The table lists 8 crystals that contain lanthanum with their mean nearest-neighbour distance, formation energy and minimum direct gap, calculated with PBEsol in GPAW. The mean atomic mass is not a calculated result. It follows from the formula.

```
crystal,structure,mean nearest-neighbour distance (Å),mean atomic mass (u),formation energy (eV/atom),minimum direct gap (eV)
NaLaZr2O6,P4/mmm,2.2028,44.0,-3.229,3.3
Ba2LaTaO6,C2/m,2.1759,69.1,-3.139,3.7
Ba2LaTaO6,R-3,2.1787,69.1,-3.138,3.8
LaVO4,I4_1/amd,1.8366,42.3,-3.039,3.0
Ba2LaTaO6,Pmm2,2.1377,69.1,-2.999,3.2
LaNbO4,Pmn2_1,2.0195,49.3,-2.988,3.0
LaTaO4,P-4m2,2.1618,64.0,-2.965,2.5
CsLaS2,R-3m,3.0434,84.0,-1.918,2.5
```

A higher formation energy tends to go with a smaller minimum direct gap, though not in every case. Ba2LaTaO6 (R-3) and NaLaZr2O6 run against this. Ba2LaTaO6 (R-3) has the higher formation energy (-3.138 eV/atom against -3.229 eV/atom), but its minimum direct gap, 3.8 eV, is larger than the 3.3 eV of NaLaZr2O6.

A clear difference in the minimum direct gap (3.2 eV against 2.5 eV) is found between Ba2LaTaO6 (Pmm2) and LaTaO4, despite almost equal formation energies (-2.999 eV/atom against -2.965 eV/atom). Split by whether they contain barium, the crystals give mean minimum direct gaps of 3.6 eV (3 crystals) and 2.9 eV (the rest).